### Band gaps computed for crystals that contain gallium

Calculated quantities: band gaps. Set: 6 crystals that contain gallium. Method: BLYP+D3(BJ). Program: SIESTA. The geometries are those obtained from an earlier relaxation with PBEsol. The mean atomic mass follows from the chemical formula and is therefore not an output of the calculations.

```
crystal          band gap (eV)  mean atomic mass (u)
Ga2CdS4 (I-4)              2.4                    54
Ga2HgS4 (I-4)              1.9                    67
AlGaO3 (Cm)                3.2                    29
Ga3SbAs2 (Imm2)            0.0                    80
ZnGa2S4 (I-4)              2.6                    48
Al2GaP3 (Imm2)             1.8                    36
```

In general, where the mean atomic mass is higher, the band gap is smaller. Ga2CdS4 and Al2GaP3 deviate from this tendency. Ga2CdS4 has the higher mean atomic mass of the two (54 u against 36 u), yet its band gap is larger than that of Al2GaP3 (2.4 eV against 1.8 eV). The largest value of band gap is found for AlGaO3, the smallest for Ga3SbAs2. The two values are 3.2 eV and 0.0 eV.